**Worked example: mean nearest-neighbour distance, band gap and formation energy of crystals that contain hydrogen**

Here we look at 8 crystals that contain hydrogen. For each one, the mean nearest-neighbour distance, band gap and formation energy were calculated with SCAN, using GPAW.

\begin{tabular}{lrrrr}
\hline
crystal & structure & mean nearest-neighbour distance (Å) & band gap (eV) & formation energy (eV/atom) \\
\hline
Ga2PbH2 & P-3m1 & 1.881 & 0.000 & 0.255 \\
BaGa2H2 & P-3m1 & 1.902 & 0.000 & -0.512 \\
NaZn2CuH6 & Fm-3m & 1.919 & 0.000 & 0.291 \\
CaLiH3 & cubic perovskite & 1.952 & 1.782 & -0.563 \\
LiH & rock salt & 2.009 & 3.595 & -0.477 \\
LiSrH3 & cubic perovskite & 2.052 & 2.407 & -0.614 \\
BaLiH3 & cubic perovskite & 2.167 & 2.768 & -0.624 \\
Cs2HBr & P4/mmm & 3.507 & 3.502 & -1.164 \\
\hline
\end{tabular}

Broadly speaking, where the mean nearest-neighbour distance is larger, the formation energy is lower. Compare NaZn2CuH6 with Ga2PbH2. Although NaZn2CuH6 has the larger mean nearest-neighbour distance of the two (1.919 Å and 1.881 Å), its formation energy of 0.291 eV/atom is higher than the 0.255 eV/atom of Ga2PbH2.

Of the crystals in the table, Cs2HBr has the largest mean nearest-neighbour distance, at 3.507 Å, and Ga2PbH2 has the smallest, at 1.881 Å. Although NaZn2CuH6 and CaLiH3 are almost level in mean nearest-neighbour distance (1.919 Å against 1.952 Å), the formation energy of NaZn2CuH6 is 0.291 eV/atom and that of CaLiH3 is -0.563 eV/atom.